# Crystals that contain titanium: calculated density, minimum direct gap, width of the top valence band and shortest interatomic distance

We have now completed r2SCAN calculations in the unnamed code for 8 crystals that contain titanium, and the table below gives the resulting density, minimum direct gap, width of the top valence band and shortest interatomic distance for each of them.

| crystal | structure | density (g/cm³) | minimum direct gap (eV) | top valence band width (eV) | shortest distance (Å) |
|---|---|---|---|---|---|
| PbTiO3 | P4mm | 7.6 | 3.2 | 1.61 | 1.74 |
| BaTiO3 | P4mm | 6.0 | 2.7 | 1.30 | 1.82 |
| BaTiO3 | Amm2 | 6.0 | 3.1 | 1.11 | 1.85 |
| CaTiO3 | cubic perovskite | 4.0 | 2.8 | 1.09 | 1.93 |
| TiO2 | anatase | 3.9 | 2.9 | 0.87 | 1.93 |
| SrTiO3 | cubic perovskite | 5.1 | 2.6 | 1.06 | 1.95 |
| PbTiO3 | cubic perovskite | 8.3 | 1.9 | 1.31 | 1.97 |
| BaTiO3 | cubic perovskite | 6.1 | 2.3 | 0.96 | 2.00 |

As the shortest interatomic distance becomes larger, the minimum direct gap generally becomes smaller, though a few crystals may depart from this pattern. Against this trend, TiO2 combines a larger shortest interatomic distance than BaTiO3 (P4mm) (1.93 Å versus 1.82 Å) with a minimum direct gap that is larger (2.9 eV versus 2.7 eV). Among these crystals, BaTiO3 (cubic perovskite) has the largest shortest interatomic distance, at 2.00 Å, while PbTiO3 (P4mm) has the smallest, at 1.74 Å. Along CaTiO3 1.93 Å, SrTiO3 1.95 Å, BaTiO3 (cubic perovskite) 2.00 Å, where only one element is replaced by the next one down its group, each step brings a rise in the shortest interatomic distance.